The data set covers 12 crystals that contain calcium. Their mean nearest-neighbour distance, longitudinal speed of sound, bulk modulus and density are computed values, from PET-MAD-S 1.6 calculations run in UPET.

```
crystal              structure  mean nearest-neighbour distance (Å)  longitudinal speed of sound (km/s)  bulk modulus (GPa)  density (g/cm³)
CaTiO3        cubic perovskite                                2.085                                 9.3              188.04             3.95
CaTiMoO6                  P312                                1.967                                 6.6              110.49             4.11
CaClF                   P4/nmm                                2.550                                 5.3               50.84             3.05
BaCaSi4                 C222_1                                2.656                                 5.2               56.82             3.44
Ca2AuPd3Si4               C222                                2.571                                 4.9              102.04             6.65
CaWO4                 I4_1/amd                                1.874                                 4.8               79.71             5.28
CaCuAs                  I4_1md                                2.632                                 4.8               63.35             4.89
CaHgF4                  P4/nmm                                2.375                                 4.6               92.57             6.31
Cs4Ca4SbAs2P              I4mm                                3.234                                 3.2               20.35             3.61
Ca3La3Pb2                 R-3m                                3.555                                 3.2               35.93             6.03
CaPb2                     Pnma                                3.258                                 2.4               34.59             8.16
BaCa7Pb16                   Pm                                3.255                                 2.4               34.08             8.16
```

The 3 crystals that contain oxygen have a mean longitudinal speed of sound of 6.9 km/s. For the remaining entries the mean is 4.0 km/s. On the whole, longitudinal speed of sound and bulk modulus rise together: where the longitudinal speed of sound is higher, the bulk modulus tends to be higher as well. CaClF and CaHgF4 go against this tendency. The longitudinal speed of sound of CaClF is higher (5.3 km/s compared with 4.6 km/s), but its bulk modulus, at 50.84 GPa, is lower than the 92.57 GPa of CaHgF4.